We calculated the refractive index and effective electron mass of 6 crystals that contain germanium with r2SCAN+D3(BJ), using the unnamed plane-wave code. The values are collected below. The geometries used here were relaxed with r2SCAN in a separate step. Unlike the other columns, the mean atomic mass needs no calculation and follows from the formula.

```
crystal,structure,long-wavelength refractive index,mean atomic mass (u),electron mass (mₑ)
TiGeN2O,Cc,2.141,32.90,2.15
MgSc2GeO6,P2_1/c,2.055,28.28,1.77
Si2GeSnO8,P1,1.609,31.29,0.61
SiGe2SnO8,C2,1.661,35.00,0.53
SiGe3N4O2,P1,1.912,33.40,0.37
Mg2GeSnO6,R3,1.869,33.59,0.33
```

- The effective electron mass is largest for TiGeN2O and smallest for Mg2GeSnO6, with values of 2.15 mₑ and 0.33 mₑ.
- There is a general tendency for the effective electron mass to be smaller in crystals where the mean atomic mass is higher.
- The tendency does not hold for TiGeN2O and MgSc2GeO6. With a mean atomic mass of 32.90 u against 28.28 u, TiGeN2O still has an effective electron mass of 2.15 mₑ, which is larger than the 1.77 mₑ of MgSc2GeO6.
- The mean effective electron mass is 0.49 mₑ for the 3 crystals that contain tin and 1.43 mₑ for all others.